For 11 nitrogen vacancies in crystals that contain nitrogen, the maximum gap near the Fermi level, outward shift of the neighbours and maximum shift of a host atom were calculated with r2SCAN using the unnamed code. The results are given in the table below.

| crystal | crystal structure | defect | max. gap near the Fermi level (eV) | mean outward shift of neighbours (Å) | max. shift of a host atom (Å) |
|---|---|---|---|---|---|
| Si3N4 | P6_3/m | N vacancy (site 2 of 2), cell of 41 atoms | 2.646 | -0.1 | 0.078 |
| GaAlN2 | R-3m | N vacancy, cell of 51 atoms | 2.553 | 0.0 | 0.103 |
| ScAl2N3 | P6_3mc | N vacancy (next to 4 Al), cell of 47 atoms | 2.416 | 0.0 | 0.064 |
| GaInN2 | P-4m2 | N vacancy, −0.5% biaxial strain in the (001) plane, cell of 31 atoms | 1.696 | 0.0 | 0.210 |
| ScAl3N4 | Pm-3m | N vacancy (next to 4 Al and 2 Sc), cell of 31 atoms | 1.500 | 0.0 | 0.194 |
| Al5In3N8 | Pm | N vacancy (site 3 of 8), cell of 31 atoms | 1.288 | 0.1 | 0.177 |
| Sc2GaIn2N5 | Cm | N vacancy (site 2 of 5), cell of 29 atoms | 1.232 | 0.0 | 0.113 |
| Sc6InN7 | C2/m | N vacancy (site 4 of 4), cell of 41 atoms | 0.881 | 0.1 | 0.091 |
| ScInN2 | R-3m | N vacancy (next to 6 Sc), cell of 31 atoms | 0.801 | 0.1 | 0.069 |
| Sc3AlN4 | Cmmm | N vacancy (next to 1 Al and 5 Sc), cell of 31 atoms | 0.332 | 0.1 | 0.137 |
| InN | rock salt | N vacancy, cell of 31 atoms | 0.234 | 0.0 | 0.012 |

The maximum shift of a host atom ranged from 0.012 Å for the N vacancy in InN to 0.210 Å for the N vacancy in GaInN2. In this set of crystals, the maximum shift of a host atom varied without any apparent dependence on the maximum gap near the Fermi level.